## Notes on Debye temperature and band gap in crystals that contain bismuth

For each of 7 crystals that contain bismuth, the Debye temperature and band gap were calculated with PBE, using Quantum ESPRESSO, and are entered in the table.

| crystal | structure | elastic Debye temperature (K) | band gap (eV) |
|---|---|---|---|
| GaBiO3 | cubic perovskite | 454.8 | 1.261 |
| La2AlBiO6 | R-3 | 341.2 | 2.010 |
| YNiBi | half-Heusler | 276.6 | 0.203 |
| Y2BiSb | P4/mmm | 234.7 | 0.000 |
| ScBi | rock salt | 222.0 | 0.000 |
| InBi | zinc blende | 136.2 | 0.000 |
| AuBi2 | fluorite | 83.9 | 0.000 |

The Debye temperature broadly follows the band gap: a larger band gap usually comes with a higher Debye temperature. The trend fails for La2AlBiO6 and GaBiO3. Although the band gap of La2AlBiO6 is larger (2.010 eV, against 1.261 eV), its Debye temperature is lower, at 341.2 K against 454.8 K. The highest Debye temperature in the table is that of GaBiO3 (454.8 K), the lowest that of AuBi2 (83.9 K).